For 11 crystals with the wurtzite structure, the bulk modulus, lattice parameter c and Young's modulus were calculated with SevenNet-0 using SevenNet, and the results are collected below.

```
crystal,bulk modulus (GPa),c (Å),Young's modulus (GPa)
InN,113.83,5.8042,126
MgS,52.36,6.5348,56
MgO,108.77,5.1763,115
MgSe,47.23,6.9166,52
CdS,51.82,6.8627,37
WN,292.92,6.4607,117
ZnSe,57.56,6.6640,60
InSb,37.19,7.7110,34
BeTe,55.64,6.5963,46
AlP,86.11,6.3583,85
AlAs,67.40,6.6660,87
```

Looking at the bulk modulus, InSb is at the low end of the table with 37.19 GPa and WN at the high end with 292.92 GPa. In general, where the bulk modulus is higher, the Young's modulus is higher too, with some exceptions. CdS and MgSe go against this: CdS has a bulk modulus of 51.82 GPa and MgSe one of 47.23 GPa, but the Young's modulus is 37 GPa for CdS and 52 GPa for MgSe, so that of CdS is lower. In the series MgO 108.77 GPa, MgS 52.36 GPa, MgSe 47.23 GPa, only one element changes, moving down its group, and the bulk modulus goes down at every step.